## Point defects in crystals that contain phosphorus, with calculated substitution energy, maximum gap near the Fermi level and change in volume per atom

Each row of the table is one of 9 point defects in crystals that contain phosphorus, and the columns give its substitution energy, maximum gap near the Fermi level and change in volume per atom. The numbers were calculated in the unnamed code with HSE06.

```
crystal     crystal structure                      defect  substitution energy (eV)  max. gap near the Fermi level (eV)  change in volume (%)
Cu3PSe4                Pmn2_1   S-doped, cell of 32 atoms                     -0.16                                1.35                 -1.02
CaP                     P-62m  As-doped, cell of 72 atoms                      0.02                                1.00                  0.25
CdSiP2                  I-42d  Au-doped, cell of 40 atoms                      1.25                                1.34                 -0.86
CdGeP2                  I-42d   N-doped, cell of 32 atoms                      1.29                                1.35                 -3.23
GaP               zinc blende   B-doped, cell of 54 atoms                      1.44                                2.26                 -1.86
In3AgP2Te2              P-4m2  Si-doped, cell of 32 atoms                      1.59                                0.70                  0.22
CuPN2                   I-42d  Ge-doped, cell of 32 atoms                      4.94                                1.27                  5.98
BP                   wurtzite  Cl-doped, cell of 72 atoms                      5.61                                0.74                  0.98
Zn2PN3                 Cmc2_1  Sb-doped, cell of 36 atoms                      5.82                                2.49                  6.86
```

The change in volume per atom ranges from -3.23 % for N-doped CdGeP2 to 6.86 % for Sb-doped Zn2PN3. As a rule, the substitution energy is higher where the change in volume per atom is larger. This is a tendency, not a strict law. As-doped CaP and B-doped GaP are an example where the tendency fails: the change in volume per atom of As-doped CaP is larger (0.25 % against -1.86 %), and still its substitution energy, 0.02 eV, is lower than the 1.44 eV found for B-doped GaP. Each defect is neutral. Its energy is for atoms taken from or returned to the pure elements.